We calculated the effective electron mass, effective hole mass and band gap of 7 crystals of space group P3m1 with r2SCAN, using VASP 6.6.1, and collected the results in the table below. The mean atomic mass in the table was obtained directly from the formula and not from the calculations.

| crystal | mean atomic mass (u) | electron mass (mₑ) | hole mass (mₑ) | band gap (eV) |
|---|---|---|---|---|
| Cd4Pb2Se3S3 | 99.76 | 0.3 | 0.9 | 1.60 |
| Zn2CdHg3S6 | 86.44 | 0.1 | 0.3 | 0.60 |
| Al4SbAs3 | 56.81 | 0.2 | 0.3 | 1.03 |
| Si6Ge5Sn | 54.20 | 0.3 | 0.2 | 0.34 |
| Sc3GaIn4N8 | 48.50 | 0.2 | 0.5 | 1.16 |
| MgBeCd2S4 | 48.30 | 0.2 | 0.6 | 2.24 |
| YSc4BN6 | 30.30 | 0.3 | 2.8 | 1.11 |

The band gap tended to rise with the effective hole mass. The tendency did not hold for YSc4BN6 compared with MgBeCd2S4: with a larger effective hole mass (2.8 mₑ against 0.6 mₑ), YSc4BN6 had a smaller band gap, 1.11 eV against 2.24 eV. The calculations placed MgBeCd2S4 at the top of the range in band gap, with 2.24 eV, and Si6Ge5Sn at the bottom, with 0.34 eV.